We used GPAW 26.7.0 with PBE to calculate the minimum optical phonon frequency and density of states near the Fermi level of 8 crystals of space group P3m1. The table shows what came out.

| crystal | min. optical phonon at Γ (cm⁻¹) | DOS within 0.2 eV of the Fermi level (states/eV per atom) |
|---|---|---|
| InBSbAs | 44 | 0.054 |
| SiSn | 48 | 0.167 |
| Si3Pb | 57 | 0.173 |
| VAlC2 | 124 | 0.212 |
| CaAl2SiPb | 62 | 0.253 |
| TaNbC | 145 | 0.289 |
| Zn3CuAg | 52 | 0.346 |
| TiMoC | 172 | 0.630 |

The density of states near the Fermi level ranges from 0.054 states/eV per atom for InBSbAs up to 0.630 states/eV per atom for TiMoC. Most of the time, the crystals whose density of states near the Fermi level is higher are also the ones whose minimum optical phonon frequency is higher. This does not hold for Zn3CuAg and VAlC2, though: the density of states near the Fermi level of Zn3CuAg is higher (0.346 states/eV per atom compared with 0.212 states/eV per atom), yet its minimum optical phonon frequency is lower than that of VAlC2 (52 cm⁻¹ compared with 124 cm⁻¹). We split the table into the 3 crystals that contain carbon and the others. The mean density of states near the Fermi level is 0.377 states/eV per atom for the first group and 0.199 states/eV per atom for the second.